We begin with a table of 16 crystals of space group P3m1 that contain sulfur and their Debye temperatures. The values come from calculations with MACE-MPA-0, carried out in MACE 0.3.16. We should keep in mind that the mean atomic mass is taken from the formula. It is not a calculated result.

| crystal | elastic Debye temperature (K) | mean atomic mass (u) |
|---|---|---|
| ZnSiCS | 481.3 | 34 |
| ZnBeS2 | 440.4 | 35 |
| LiAlS2 | 369.6 | 25 |
| MgZnCdS3 | 278.2 | 50 |
| Zn8TeSe3S4 | 277.4 | 63 |
| Zn6TeSe2S3 | 271.8 | 65 |
| Zn3Cd3SeS5 | 243.8 | 64 |
| ZnCd2S3 | 234.0 | 64 |
| Be2Cd4Se3S3 | 224.4 | 67 |
| Cd6TeSe2S3 | 178.2 | 88 |
| Pb6Te2Se3S | 174.2 | 147 |
| MgHg3S2O2 | 169.1 | 90 |
| GaAuS2 | 160.1 | 83 |
| Pb2SeS | 154.1 | 131 |
| Hg6TeSe2S3 | 146.5 | 132 |
| Cd4Hg2Te5S | 145.9 | 127 |

Crystals with a higher mean atomic mass tend to have a lower Debye temperature. We should not read too much into this tendency. For Pb6Te2Se3S the mean atomic mass is 147 u and for Cd4Hg2Te5S it is 127 u, so Pb6Te2Se3S has the higher mean atomic mass. Its Debye temperature, however, is higher, at 174.2 K against 145.9 K. If we take the 7 crystals that contain zinc, their mean Debye temperature is 318.1 K. For the remaining crystals it is 191.3 K.